**Mean nearest-neighbour distance and band gap in a set of crystals that contain oxygen**

To get a feel for how such data can be read, we start from a table of 8 crystals that contain oxygen. Their mean nearest-neighbour distance and band gap were calculated with PBE in the unnamed code.

```json
[
  {"crystal": "MgSiO3 (Pnma)", "mean nearest-neighbour distance (Å)": 1.853, "band gap (eV)": 5.450},
  {"crystal": "AlGaO3 (R3c)", "mean nearest-neighbour distance (Å)": 1.900, "band gap (eV)": 3.654},
  {"crystal": "InCu7O4 (C2/m)", "mean nearest-neighbour distance (Å)": 1.909, "band gap (eV)": 0.519},
  {"crystal": "KTcO4 (I4_1/a)", "mean nearest-neighbour distance (Å)": 1.920, "band gap (eV)": 3.410},
  {"crystal": "Li2NbSbO6 (R3)", "mean nearest-neighbour distance (Å)": 1.976, "band gap (eV)": 2.683},
  {"crystal": "ZnIn2SnO6 (P-6m2)", "mean nearest-neighbour distance (Å)": 2.066, "band gap (eV)": 0.000},
  {"crystal": "Sc2CdPbO6 (P-6m2)", "mean nearest-neighbour distance (Å)": 2.121, "band gap (eV)": 0.000},
  {"crystal": "TaSO (Cmmm)", "mean nearest-neighbour distance (Å)": 2.191, "band gap (eV)": 0.000}
]
```

There is a clear inverse trend between the band gap and the mean nearest-neighbour distance. On the whole, the crystals with a larger band gap show a smaller mean nearest-neighbour distance. An exception can be found in KTcO4 and InCu7O4. With 3.410 eV, KTcO4 has a larger band gap than InCu7O4 with 0.519 eV, yet its mean nearest-neighbour distance (1.920 Å) is larger than the mean nearest-neighbour distance of InCu7O4 (1.909 Å). These results do not tell us whether all of the crystals can really be made. Some of them have so far appeared only in calculations.